# Table: work function, mean nearest-neighbour distance and density of states near the Fermi level of films that contain copper

This table holds work function, mean nearest-neighbour distance and density of states near the Fermi level of 6 films that contain copper, each computed with PBE using GPAW 26.7.0.

\begin{tabular}{lrrrrr}
\hline
crystal & crystal structure & film & work function (eV) & mean nearest-neighbour distance (Å) & DOS within 0.2 eV of the Fermi level (states/eV per atom) \\
\hline
YCu(110) & – & 7 Å, Y at the surface & 3.19 & 2.929 & 0.91 \\
TiCu(001) & P4/nmm & 11.9 Å & 4.14 & 2.598 & 1.16 \\
ZrCdCu2(110) & Heusler & 4.5 Å & 4.20 & 2.745 & 0.85 \\
CoCu(11-20) & R-3m & 6.2 Å & 4.48 & 2.412 & 1.03 \\
TlCu2Te2(101) & I4/mmm & 11.7 Å & 4.91 & 2.727 & 0.44 \\
CuS2(100) & Pnnm & 9.4 Å & 5.18 & 2.154 & 0.55 \\
\hline
\end{tabular}

Where the work function is larger, the mean nearest-neighbour distance is smaller in most cases. The comparison between ZrCdCu2(110) and TiCu(001) breaks the pattern. The work function is 4.20 eV for ZrCdCu2(110) and 4.14 eV for TiCu(001), but the mean nearest-neighbour distance of ZrCdCu2(110), 2.745 Å, is larger than the 2.598 Å found for TiCu(001). The mean nearest-neighbour distance is largest for YCu(110) and smallest for CuS2(100), at 2.929 Å and 2.154 Å.